# Calculated values of change in volume per atom, maximum gap near the Fermi level, distance to the site's neighbours and maximum atomic spin moment for point defects in crystals that contain cadmium

In the table that follows, 11 point defects in crystals that contain cadmium are listed together with their change in volume per atom, maximum gap near the Fermi level, distance to the site's neighbours and maximum atomic spin moment. These values were not measured but calculated, with PBEsol in Quantum ESPRESSO 7.5.

```
crystal,crystal structure,defect,change in volume (%),max. gap near the Fermi level (eV),mean distance to neighbours (Å),max. spin moment of an atom (μB)
HfCdAs2O8,I-4m2,"Si-doped, cell of 36 atoms",-1.18,2.85,1.65,0.133
MgCdSn2O6,R3,25% Al,-4.10,1.96,1.96,0.114
SrCdF4,R-3m,"S-doped, cell of 24 atoms",11.16,2.01,2.70,0.530
Al2CdS4,I-4,"In-doped, cell of 35 atoms",1.51,2.10,2.65,0.189
ZnCdSiGeO6,R3,"Ga-doped, cell of 40 atoms",1.32,2.34,1.98,0.077
Al2CdSe4,spinel,3.12% As,0.08,1.12,2.54,0.145
Ga2CdO4,spinel,12.5% N,0.78,0.75,2.03,0.453
CdSeO3,Pnma,12.5% Sb,0.45,1.98,1.94,0.123
CsCdF3,cubic perovskite,16.7% O,-0.34,2.42,2.19,0.771
ZnIn4CdO8,F-43m,6.25% N,0.39,0.39,2.15,0.483
Cd5Te4Se,R3m,"Mn-doped, cell of 30 atoms",-1.01,0.39,2.62,4.181
```

Crystals with a larger distance to the site's neighbours tended to have a larger maximum atomic spin moment as well. One exception was In-doped Al2CdS4: its distance to the site's neighbours was larger than that of CsCdF3 with 16.7% O (2.65 Å against 2.19 Å), yet its maximum atomic spin moment, 0.189 μB, was smaller than the 0.771 μB of CsCdF3 with 16.7% O. The values of the maximum atomic spin moment spanned the range between Ga-doped ZnCdSiGeO6, with 0.077 μB, and Mn-doped Cd5Te4Se, with 4.181 μB.